# Crystals of space group P3m1 that contain hydrogen: Poisson's ratio, transverse speed of sound, Young's modulus and lattice parameter c

The numbers below are calculated, not measured. They give Poisson's ratio, transverse speed of sound, Young's modulus and lattice parameter c for 6 crystals of space group P3m1 that contain hydrogen, from PET-OMat-S runs in UPET.

\begin{tabular}{lrrrr}
\hline
crystal & Poisson's ratio & transverse speed of sound (km/s) & Young's modulus (GPa) & c (Å) \\
\hline
BaSiBH & 0.14 & 3.48 & 125.2 & 5.2319 \\
Sr4AlGa3Si4H4 & 0.17 & 3.33 & 99.9 & 4.9388 \\
Sr4Al3GaSi4H4 & 0.18 & 3.53 & 98.8 & 4.9075 \\
Sr2PH & 0.30 & 1.98 & 29.4 & 6.9659 \\
MnMoH & 0.35 & 2.74 & 177.6 & 4.4393 \\
Ca2PH & 0.36 & 2.13 & 23.1 & 6.4059 \\
\hline
\end{tabular}

There is a rough inverse trend. A higher transverse speed of sound mostly comes with a lower Poisson's ratio. Compare Sr4Al3GaSi4H4 with BaSiBH. Sr4Al3GaSi4H4 has a higher transverse speed of sound (3.53 km/s against 3.48 km/s). Its Poisson's ratio, though, is higher: 0.18 against 0.14. Of these crystals, 3 contain silicon. Their mean Poisson's ratio is 0.16, against 0.34 for the rest.